Below are 15 single layers with their mean nearest-neighbour distance, band gap and in-plane Young's modulus. All values were calculated with r2SCAN using the unnamed code.

```
crystal     mean nearest-neighbour distance (Å)  band gap (eV)  in-plane Young's modulus (N/m)
MoS2                                      2.406          1.677                           131.7
TaS2                                      2.473          0.000                           112.6
ZnGa2Se4                                  2.410          0.908                           107.9
AlGaSeS                                   2.373          2.505                            80.7
PtSe2                                     2.512          1.595                            75.6
SiSn3Se4S4                                2.500          1.009                            75.0
Ga6Te2Se3S                                2.448          2.293                            73.4
NbSnS4                                    2.501          0.000                            69.3
TiSe2                                     2.555          0.000                            67.5
ZrTiP2Cl2                                 2.489          1.932                            59.6
SnPbSeS                                   2.653          1.581                            48.5
HfTiTe4                                   2.814          0.000                            47.5
ZrMoP2Cl2                                 2.462          0.000                            46.0
InTe                                      2.823          1.884                            45.1
PbICl                                     3.023          3.124                            13.8
```

With in-plane Young's modulus values of 46.0 N/m and 45.1 N/m, ZrMoP2Cl2 and InTe are nearly matched, while their band gap values of 0.000 eV and 1.884 eV are not. The band gap does not follow the in-plane Young's modulus in any clear way here.